Crystals that contain nickel: calculated mean nearest-neighbour distances

The table below lists the mean nearest-neighbour distances of 12 crystals that contain nickel, calculated with LDA in Quantum ESPRESSO 7.5. The values of the mean atomic mass derive from the formula of each crystal, not from the calculations.

```
crystal         structure  mean nearest-neighbour distance (Å)  mean atomic mass (u)
Al3Ni2Ru            P-3m1                               2.4772                    50
Zr3HfNi4Sn4         P-43m                               2.5999                    97
Hf2Ni        antifluorite                               2.6246                   139
NiCu2Sn           Heusler                               2.5575                    76
ZrHfNi2Sn2          P-4m2                               2.5986                   104
Ni3Ge          Cu3Au type                               2.4664                    62
TiNiSi4            P4/mmm                               2.3676                    36
Al3Ni5               Cmmm                               2.4024                    47
Ga2CoNi            P4/mmm                               2.4465                    64
NiCu              WC type                               2.4341                    61
Al2CoNi            P4/mmm                               2.4316                    43
HfNiSi       half-Heusler                               2.4584                    88
```

The data suggest that the mean nearest-neighbour distance is generally larger in crystals whose mean atomic mass is higher. An exception is Ga2CoNi: its mean atomic mass (64 u) is higher than that of Al3Ni2Ru (50 u), yet its mean nearest-neighbour distance (2.4465 Å) is smaller than that of Al3Ni2Ru (2.4772 Å).